Change in volume per atom, distance to the site's neighbours and maximum gap near the Fermi level across a set of point defects in crystals that contain bismuth

The entries of the following table give the change in volume per atom, distance to the site's neighbours and maximum gap near the Fermi level of 7 point defects in crystals that contain bismuth, as computed with PBE+D3(BJ) in GPAW.

```
crystal      crystal structure                      defect  change in volume (%)  mean distance to neighbours (Å)  max. gap near the Fermi level (eV)
Y2Bi2Te3Se3                 Cm   I-doped, cell of 30 atoms                 1.829                             3.33                               0.668
BiF5                      I4/m  Hf-doped, cell of 24 atoms                 0.389                             2.04                               3.632
BiSeI                     Pnma                      25% As                -0.109                             2.81                               0.751
BiBr3                    P-31m                    16.7% Te                -0.712                             3.01                               1.217
PbBi2Sb2Te7               P3m1  Cd-doped, cell of 36 atoms                -0.747                             3.05                               0.388
Bi2TeSe2                  R-3m                    14.3% As                -1.367                             3.04                               0.511
Ga2BiSbTe6                  P1  As-doped, cell of 30 atoms                -2.692                             2.58                               0.241
```

On the whole, the maximum gap near the Fermi level follows the change in volume per atom, with crystals of larger change in volume per atom mostly showing a larger maximum gap near the Fermi level. A counterexample is provided by I-doped Y2Bi2Te3Se3, whose change in volume per atom of 1.829 % is larger than the -0.712 % of BiBr3 with 16.7% Te, while its maximum gap near the Fermi level of 0.668 eV is smaller than that of BiBr3 with 16.7% Te, which is 1.217 eV. The change in volume per atom ranges from -2.692 % for As-doped Ga2BiSbTe6 to 1.829 % for I-doped Y2Bi2Te3Se3.